### Fermi velocity and density of states near the Fermi level computed for a set of crystals of three elements

The values of Fermi velocity and density of states near the Fermi level shown here for 10 crystals of three elements were obtained from calculations with MS2, run in VASP 6.6.1. All crystals were first relaxed with PBEsol, and the calculations were then performed on the relaxed structures.

\begin{tabular}{lrr}
\hline
crystal & mean Fermi velocity (×10⁵ m/s) & DOS within 0.2 eV of the Fermi level (states/eV per atom) \\
\hline
CuAsTe2 (P-4m2) & 4.176 & 0.29 \\
CoCuAg2 (Pmm2) & 6.154 & 0.36 \\
MnGa2Ir (P4/mmm) & 5.989 & 0.36 \\
ZnNiSn2 (P-3m1) & 9.144 & 0.37 \\
ZrTiN2 (P-3m1) & 3.881 & 0.38 \\
InHgO (P4/mmm) & 7.216 & 0.38 \\
Ge2SnAs (Pmm2) & 9.662 & 0.39 \\
NbW2Mo (Cmm2) & 7.356 & 0.41 \\
TiNbN2 (P4/mmm) & 8.156 & 0.43 \\
Ti2SiGe (Pmmm) & 4.049 & 0.52 \\
\hline
\end{tabular}

No clear connection between Fermi velocity and density of states near the Fermi level can be seen among these crystals. In Fermi velocity, the table spans from ZrTiN2, at 3.881 ×10⁵ m/s, up to Ge2SnAs, at 9.662 ×10⁵ m/s.